Here I have collected formation energy, Young's modulus, elastic constant C11 and transverse speed of sound for 13 crystals that contain yttrium. All values were calculated with PBEsol, using the unnamed plane-wave code.

```
crystal             formation energy (eV/atom)  Young's modulus (GPa)  C11 (GPa)  transverse speed of sound (km/s)
Y4HfN5 (I4/m)                           -1.885                 342.82      389.9                              4.39
Y2InN3 (P-3m1)                          -1.181                 242.17      328.1                              3.76
YSc2InP4 (I4/mmm)                       -1.081                 128.31      200.2                              3.41
Ce2YO3 (P-3m1)                          -2.961                 234.28      277.3                              3.40
Y3AlO (Pm-3m)                           -1.452                 139.82      169.7                              3.34
YPd2Si2 (I4/mmm)                        -1.020                 155.09      213.4                              2.86
YGaIn2O6 (P-6m2)                        -2.075                 129.52      228.0                              2.78
YAg2B2C (I4/mmm)                        -0.110                 143.86      210.1                              2.77
Y3CuN (Pm-3m)                           -0.689                 107.16      145.1                              2.72
YSc2InAs4 (I4/mmm)                      -0.996                 106.68      179.9                              2.71
YMnGa (P4/nmm)                          -0.315                  95.93      130.4                              2.42
Y3Zn2Au (P4/mmm)                        -0.536                  93.12      109.7                              2.19
Y3Sc2InSb6 (P3m1)                       -0.866                  74.19      104.0                              2.15
```

Of all entries, YAg2B2C shows the highest formation energy (-0.110 eV/atom) and Ce2YO3 the lowest (-2.961 eV/atom). Crystals with a higher formation energy tend to have a lower transverse speed of sound, though not in every case. YSc2InP4 and YGaIn2O6 go against this tendency. YSc2InP4 has the higher formation energy (-1.081 eV/atom against -2.075 eV/atom), yet its transverse speed of sound is higher (3.41 km/s against 2.78 km/s). For the 3 entries that contain oxygen, the mean formation energy is -2.163 eV/atom. The remaining entries give -0.868 eV/atom.